The table below collects the electronic permittivity, transverse speed of sound, Young's modulus and minimum optical phonon frequency for 7 crystals that contain germanium. Every value comes from a PBEsol calculation carried out in VASP 6.6.1.

```
crystal    structure  electronic relative permittivity  transverse speed of sound (km/s)  Young's modulus (GPa)  min. optical phonon at Γ (cm⁻¹)
Mg2TiGeO6       C2/m                             4.834                              4.11                    206                           -90.71
ZrGeO4       P-42_1m                             4.981                              4.33                    275                            74.78
TiSi2GeO8        P-1                             4.795                              5.71                    387                            94.97
Ge2N2O        Cmc2_1                             4.105                              3.66                    145                           136.54
Si2GeSnO8       Cmm2                             3.992                              5.11                    367                           164.64
Si3GeO8         Cmmm                             3.670                              6.27                    461                           200.38
Si3GeO8         C2/m                             3.666                              6.27                    460                           200.86
```

The electronic permittivity is highest for ZrGeO4, with 4.981, and lowest for Si3GeO8 (C2/m), with 3.666. The minimum optical phonon frequencies and electronic permittivities in the table broadly move in opposite directions, so that a crystal with a higher minimum optical phonon frequency usually has a lower electronic permittivity. One departure from this trend is ZrGeO4: its minimum optical phonon frequency of 74.78 cm⁻¹ is higher than that of Mg2TiGeO6 (-90.71 cm⁻¹), yet its electronic permittivity, 4.981, is higher than the 4.834 of Mg2TiGeO6. Splitting the table into the 4 crystals that contain silicon and all others gives mean electronic permittivities of 4.031 and 4.640, respectively. Wherever a phonon table contains a negative frequency, that value denotes an imaginary mode, and the structure in question is therefore not stable as given.